### Crystals that contain germanium and their densities of states near the Fermi level

For 12 crystals that contain germanium, densities of states near the Fermi level were calculated with FLEUR at the PBE level, and the results are collected below. As input, the calculations used structures previously relaxed with PBEsol. The mean atomic mass is not a calculated result but follows from the formula.

```
crystal            mean atomic mass (u)  DOS within 0.2 eV of the Fermi level (states/eV per atom)
TiSiGe (C2/c)                        50                                                       0.36
LiMgGa2Ge2 (P3m1)                    53                                                       0.29
CoNiSiGe (Pmn2_1)                    55                                                       0.34
Ni3IrSi2Ge2 (Pm)                     71                                                       0.28
Zr2ZnNiGe2 (Immm)                    75                                                       0.41
ZrGe (NiAs type)                     82                                                       0.35
NiPtSiGe (Pm)                        89                                                       0.27
LaPd2Ge2 (I4/mmm)                    99                                                       0.55
LaCd2Ge2 (P-3m1)                    102                                                       0.48
PdIr2RuGe4 (Pm)                     110                                                       0.39
PdIr5SiGe2 (Amm2)                   138                                                       0.91
IrRuGePb (P4mm)                     143                                                       0.58
```

Ranked by density of states near the Fermi level, PdIr5SiGe2 stands at the top with 0.91 states/eV per atom and NiPtSiGe at the bottom with 0.27 states/eV per atom. With some exceptions, the crystals whose mean atomic mass is higher also show a higher density of states near the Fermi level. For NiPtSiGe and TiSiGe, things go the other way: NiPtSiGe leads in mean atomic mass with 89 u against 50 u, but its density of states near the Fermi level is lower, at 0.27 states/eV per atom compared with 0.36 states/eV per atom.